# Table of change in volume per atom and distance to the site's neighbours for phosphorus-doped crystals

The change in volume per atom and distance to the site's neighbours given below were computed for 10 phosphorus-doped crystals at the r2SCAN level, with the unnamed plane-wave code used for all runs.

```
crystal,crystal structure,defect,change in volume (%),mean distance to neighbours (Å)
SiSn5,P-3m1,"P-doped, cell of 36 atoms",-1.3,2.558
SiGe6Sn5,P31m,"P-doped, cell of 36 atoms",0.1,2.584
GaN,zinc blende,"P-doped, cell of 54 atoms",2.5,2.188
GeSn7,P-43m,"P-doped, cell of 32 atoms",0.2,2.677
GaInTe2,I4/mcm,"P-doped, cell of 32 atoms",-3.3,2.376
InAgSe2,I-42d,"P-doped, cell of 40 atoms",-0.9,2.459
ZnO,wurtzite,"P-doped, cell of 48 atoms",1.1,2.009
Si3Ge,P2/m,"P-doped, cell of 32 atoms",-0.7,2.368
HgS,zinc blende,"P-doped, cell of 32 atoms",-0.4,2.445
Mg3Nb6O11,P-3m1,"P-doped, cell of 40 atoms",3.0,2.422
```

Of all entries, P-doped GeSn7 has the largest distance to the site's neighbours, at 2.677 Å, while P-doped ZnO has the smallest distance to the site's neighbours, at 2.009 Å. In this set of crystals, distance to the site's neighbours and change in volume per atom do not appear to be related in any clear way. Of the crystals listed, 3 contain tin. Their mean distance to the site's neighbours is 2.606 Å, against 2.324 Å for the remainder.